Crystals with the rock-salt structure compared by elastic constant C11, density of states near the Fermi level, bulk modulus and lattice parameter a

We calculated the elastic constant C11, density of states near the Fermi level, bulk modulus and lattice parameter a of 6 crystals with the rock-salt structure with revPBE in SIESTA 5.4.2, and the results are listed below.

| crystal | C11 (GPa) | DOS within 0.2 eV of the Fermi level (states/eV per atom) | bulk modulus (GPa) | a (Å) |
|---|---|---|---|---|
| LaBi | 109.8 | 0.14 | 46.34 | 6.71 |
| HgS | 112.0 | 0.40 | 78.62 | 5.56 |
| ZrC | 451.2 | 0.15 | 216.97 | 4.73 |
| HfC | 498.6 | 0.14 | 237.57 | 4.67 |
| TiC | 489.9 | 0.15 | 240.89 | 4.36 |
| TiN | 548.6 | 0.44 | 264.61 | 4.27 |

The elastic constant C11 ranges from 109.8 GPa for LaBi up to 548.6 GPa for TiN. As a rule of thumb, the bulk modulus tends to be higher where the elastic constant C11 is higher. There are exceptions. Not every crystal fits, though. HfC has a higher elastic constant C11 than TiC (498.6 GPa against 489.9 GPa), yet a lower bulk modulus (237.57 GPa against 240.89 GPa). The series TiC 489.9 GPa, ZrC 451.2 GPa, HfC 498.6 GPa changes only one element, each time to the next one down the group, but the elastic constant C11 goes up at some steps and down at others. Taking the 3 crystals that contain carbon on their own, their elastic constant C11 averages 479.9 GPa. For the remaining crystals the mean is 256.8 GPa.